For 8 crystals of space group I4mm, the degree of spin polarisation near the Fermi level, net spin moment per atom and density of states near the Fermi level given here were computed at the AM05 level using VASP. The crystal structures used here had previously been relaxed with PBEsol. The mean atomic mass given in the table is derived from the composition alone.

| crystal | mean atomic mass (u) | degree of spin polarisation (%) | net moment per atom (μB) | DOS within 0.2 eV of the Fermi level (states/eV per atom) |
|---|---|---|---|---|
| HfRuPb2O6 | 79 | 71 | 0.202 | 0.33 |
| HfTi3CrN5 | 44 | 12 | 0.238 | 0.37 |
| ZrTi3CrN5 | 36 | 10 | 0.241 | 0.37 |
| Ti3CrMoN5 | 36 | 3 | 0.213 | 0.44 |
| Fe4Ni3 | 57 | 29 | 1.645 | 0.82 |
| Fe2CoNi2 | 58 | 52 | 1.542 | 0.97 |
| LuVCd | 113 | 21 | 1.111 | 1.04 |
| CoNi2Mo2 | 74 | 50 | 0.331 | 1.08 |

The densities of states near the Fermi level range from 0.33 states/eV per atom for HfRuPb2O6 to 1.08 states/eV per atom for CoNi2Mo2. The net spin moments per atom and densities of states near the Fermi level broadly follow each other: where the net spin moment per atom is larger, the density of states near the Fermi level is mostly higher too. Fe4Ni3 and CoNi2Mo2 run counter to this tendency. Fe4Ni3 has the larger net spin moment per atom of the two, 1.645 μB against 0.331 μB, but a lower density of states near the Fermi level, 0.82 states/eV per atom against 1.08 states/eV per atom. The 3 crystals that contain chromium have a mean density of states near the Fermi level of 0.39 states/eV per atom, compared with 0.85 states/eV per atom for the others. Whether all of these crystals can actually be made is not shown by such calculations, and some are known only on paper.